Calculated formation energy, mean nearest-neighbour distance and density of crystals of three elements

We calculated the formation energy, mean nearest-neighbour distance and density of 19 crystals of three elements with PBE, using SIESTA, and collected the results in the table below.

```
crystal	structure	formation energy (eV/atom)	mean nearest-neighbour distance (Å)	density (g/cm³)
ScTaO4	Cmc2_1	-3.22	1.96	6.17
ScInO3	R-3	-2.57	2.10	5.43
LaIr3Si2	P6/mmm	-0.92	2.60	12.46
PdPtGe2	Pmn2_1	-0.44	2.53	10.93
Al2CuPd	P-3m1	-0.26	2.53	5.67
Na2MoO4	spinel	-2.14	1.98	3.48
HfZnO3	C2/m	-2.67	1.99	7.57
Ni4Si3Ge	Pm	-0.42	2.31	6.45
TiGeO4	Cmmm	-2.30	1.94	4.92
Pd4Si3Ge	P2_1/m	-0.50	2.49	7.75
Ga4As3N	Cmmm	0.15	2.42	6.05
LiNbO3	cubic perovskite	-2.49	2.15	3.95
AlCuIr	Fmmm	-0.10	2.50	11.10
SiGe3S8	C2	-0.35	2.22	2.83
Hf5Al2C3	R-3m	-0.80	2.42	10.21
Y2Sc3N5	Immm	-2.00	2.30	4.93
CdFeO2	Pmmm	-0.90	2.29	6.87
Ti4TaC5	R-3m	-0.91	2.18	6.88
NaCdP	P6_3mc	-0.30	2.66	3.59
```

The largest mean nearest-neighbour distance belongs to NaCdP (2.66 Å), the smallest mean nearest-neighbour distance to TiGeO4 (1.94 Å). On the whole, the mean nearest-neighbour distance and the formation energy rise together, though not in every case. LaIr3Si2 and SiGe3S8 are an exception. LaIr3Si2 has a larger mean nearest-neighbour distance than SiGe3S8 (2.60 Å and 2.22 Å), but a lower formation energy (-0.92 eV/atom and -0.35 eV/atom).